The table lists the band gaps of 12 crystals that contain carbon, calculated with HSE06@PBE in GPAW 26.7.0. Prior to these calculations, the crystal structures were relaxed with r2SCAN. The mean atomic mass in the table is determined by the composition alone and is not an output of the calculations.

```
crystal,structure,band gap (eV),mean atomic mass (u)
MgAl2C2,P-3m1,2.49,20
MgCO3,R-3c,7.21,17
BaC2,I4/mmm,2.78,54
HfC,P6_3mc,1.52,95
Si3GeC2N8,Pm,3.27,21
HfSiC2,P6_3mc,1.90,58
GeSiC2,P-4m2,2.31,31
CaAl2C2,P-3m1,1.71,24
HfSiC2,R3m,2.09,58
NaCNO,R3m,5.95,16
CO2,P6_422,8.67,15
CaC2,C2/c,3.29,21
```

The largest band gap in the table is found for CO2, with 8.67 eV. The smallest band gap is that of HfC, with 1.52 eV. A larger band gap is mostly accompanied by a lower mean atomic mass in this table. BaC2 and CaAl2C2 do not follow this trend. BaC2 has the larger band gap (2.78 eV against 1.71 eV), but its mean atomic mass is higher (54 u against 24 u). The mean band gap is 7.28 eV over the 3 entries that contain oxygen and 2.37 eV over all other entries.